# Data on crystals of space group C2/m that contain boron: formation energy and density of states near the Fermi level

The formation energy and density of states near the Fermi level of the 9 crystals of space group C2/m that contain boron in the following table are calculated values, obtained with PBEsol as implemented in Quantum ESPRESSO 7.5. The mean atomic mass is fixed by the formula of each crystal and is therefore not a calculated quantity.

```
crystal,formation energy (eV/atom),DOS within 0.2 eV of the Fermi level (states/eV per atom),mean atomic mass (u)
CrNiB8,-0.0413,0.4,19.72
B2AsN,-0.1253,0.1,27.64
Mg2MnB6,-0.1492,0.3,18.71
CrMoB8,-0.2600,0.1,23.44
MnCrB8,-0.3326,0.2,19.34
CoNiB2,-0.3585,0.5,34.81
Mn4FeNiB4,-0.3756,0.9,37.75
FeNiW4B4,-0.4939,0.4,89.31
FeNiMo4B4,-0.5353,0.5,54.16
```

In general, a higher formation energy goes along with a lower mean atomic mass in this set. This is not without exceptions. B2AsN, whose formation energy of -0.1253 eV/atom is higher than that of MnCrB8 (-0.3326 eV/atom), has a mean atomic mass of 27.64 u, which is higher than the 19.34 u of MnCrB8. The comparison of CrNiB8 with Mg2MnB6 yields an exception too, because the formation energy of CrNiB8 is higher (-0.0413 eV/atom against -0.1492 eV/atom) and yet its mean atomic mass is higher, 19.72 u as opposed to 18.71 u for Mg2MnB6. Among the 3 crystals that contain iron, the formation energy averages -0.4683 eV/atom, whereas the others give a mean of -0.2112 eV/atom. The formation energy ranges from -0.5353 eV/atom for FeNiMo4B4 up to -0.0413 eV/atom for CrNiB8.